The table below lists the electron affinity, ionisation energy and band gap of 10 films that contain oxygen, which I calculated with PBE+D3(BJ) in CP2K. I took the geometries from a prior relaxation with PBE.

```
crystal        crystal structure    film  electron affinity (eV)  ionisation energy (eV)  band gap (eV)
Cs2O(11-20)                 R-3m   4.3 Å                   1.292                     2.1           0.79
GaInO3(0001)                 R-3  14.3 Å                   4.651                     6.2           1.54
ZnCdO2(11-20)                R3m   3.4 Å                   4.039                     5.6           1.56
La4S5O(010)                   Cm   6.4 Å                   2.417                     4.4           2.02
KSbO3(11-20)                 R-3   8.2 Å                   3.972                     6.0           2.08
AlGaO3(11-20)                R-3   7.4 Å                   4.973                     7.1           2.17
Mg2ZnO3(100)                C2/m   6.4 Å                   3.024                     5.3           2.28
Mg3Zn2O5(010)               Immm   8.6 Å                   2.821                     5.2           2.37
MgSiO3(001)                 C2/m   5.6 Å                   3.910                     6.6           2.64
La2O3(0001)                P-3m1  18.5 Å                   1.586                     5.5           3.96
```

Of the crystals in the table, AlGaO3(11-20) has the largest electron affinity (4.973 eV) and Cs2O(11-20) the smallest (1.292 eV). As a rule, though with some exceptions, I find a larger electron affinity for crystals whose ionisation energy is higher. The tendency does not hold for MgSiO3(001) and ZnCdO2(11-20). The ionisation energy of MgSiO3(001) is higher (6.6 eV, against 5.6 eV for ZnCdO2(11-20)). Its electron affinity is smaller (3.910 eV, against 4.039 eV). For ZnCdO2(11-20) and La2O3(0001) I obtain nearly equal ionisation energies (5.6 eV and 5.5 eV) but distinctly different electron affinities, namely 4.039 eV and 1.586 eV.